For 11 crystals of the CdI2 type we calculated the lattice parameter c and mean nearest-neighbour distance with r2SCAN, using GPAW 26.7.0, and the results are collected in the table below. The mean atomic mass listed in the table is taken from the formula rather than from the calculations.

| crystal | c (Å) | mean nearest-neighbour distance (Å) | mean atomic mass (u) |
|---|---|---|---|
| V2C | 4.51 | 2.024 | 38 |
| Al2Cu | 6.21 | 2.561 | 39 |
| Al2Ga | 6.98 | 2.828 | 41 |
| GaSi2 | 7.29 | 2.717 | 42 |
| Al2In | 7.45 | 2.883 | 56 |
| Co2Ni | 6.08 | 2.462 | 59 |
| Nb2C | 4.98 | 2.195 | 66 |
| Al2Pb | 7.42 | 2.920 | 87 |
| BaGe2 | 5.38 | 2.853 | 94 |
| NbMo2 | 2.79 | 2.756 | 95 |
| Ta2C | 4.95 | 2.191 | 125 |

The lattice parameter c tends to follow the mean nearest-neighbour distance, being larger for most crystals whose mean nearest-neighbour distance is larger. BaGe2 and GaSi2 run against this tendency. Although the mean nearest-neighbour distance of BaGe2 is larger, 2.853 Å as against 2.717 Å, its lattice parameter c (5.38 Å) is smaller than that of GaSi2 (7.29 Å). A similar mean nearest-neighbour distance, 2.883 Å for Al2In and 2.853 Å for BaGe2, does not mean a similar lattice parameter c here: the values are 7.45 Å and 5.38 Å.